## Crystals of two elements: mean nearest-neighbour distance and density

The table lists mean nearest-neighbour distance and density for 19 crystals of two elements. All values were calculated at the rev-vdW-DF2 level with VASP.

```json
[
  {"crystal": "MnPt3 (Cu3Au type)", "mean nearest-neighbour distance (Å)": 2.760, "density (g/cm³)": 17.9},
  {"crystal": "W3N (P6_322)", "mean nearest-neighbour distance (Å)": 2.096, "density (g/cm³)": 17.7},
  {"crystal": "HfCo (CsCl type)", "mean nearest-neighbour distance (Å)": 2.705, "density (g/cm³)": 12.9},
  {"crystal": "TaO2 (I4_1/amd)", "mean nearest-neighbour distance (Å)": 2.015, "density (g/cm³)": 10.0},
  {"crystal": "WSe2 (P6_3/mmc)", "mean nearest-neighbour distance (Å)": 2.546, "density (g/cm³)": 9.2},
  {"crystal": "MoN (C2/m)", "mean nearest-neighbour distance (Å)": 2.080, "density (g/cm³)": 7.9},
  {"crystal": "NiSe (R3m)", "mean nearest-neighbour distance (Å)": 2.372, "density (g/cm³)": 7.2},
  {"crystal": "WO3 (P4/nmm)", "mean nearest-neighbour distance (Å)": 1.837, "density (g/cm³)": 6.8},
  {"crystal": "CrSe2 (Pa-3)", "mean nearest-neighbour distance (Å)": 2.496, "density (g/cm³)": 6.3},
  {"crystal": "TiTe2 (P6_3/mmc)", "mean nearest-neighbour distance (Å)": 2.791, "density (g/cm³)": 6.1},
  {"crystal": "AuBr3 (P2_1/c)", "mean nearest-neighbour distance (Å)": 2.462, "density (g/cm³)": 6.0},
  {"crystal": "GaSe (R3m)", "mean nearest-neighbour distance (Å)": 2.469, "density (g/cm³)": 5.0},
  {"crystal": "GaSe (P6_3/mmc)", "mean nearest-neighbour distance (Å)": 2.468, "density (g/cm³)": 4.9},
  {"crystal": "MnBr2 (R-3m)", "mean nearest-neighbour distance (Å)": 2.683, "density (g/cm³)": 4.5},
  {"crystal": "BeSe (zinc blende)", "mean nearest-neighbour distance (Å)": 2.236, "density (g/cm³)": 4.2},
  {"crystal": "SrBr2 (rutile)", "mean nearest-neighbour distance (Å)": 3.034, "density (g/cm³)": 3.5},
  {"crystal": "GeC11 (P-6m2)", "mean nearest-neighbour distance (Å)": 1.530, "density (g/cm³)": 2.7},
  {"crystal": "MgCl2 (R-3m)", "mean nearest-neighbour distance (Å)": 2.506, "density (g/cm³)": 2.4},
  {"crystal": "HS (wurtzite)", "mean nearest-neighbour distance (Å)": 1.359, "density (g/cm³)": 2.1}
]
```

Mean nearest-neighbour distance and density show no clear relation in this table. Of all entries, SrBr2 has the largest mean nearest-neighbour distance, at 3.034 Å, and HS the smallest, at 1.359 Å.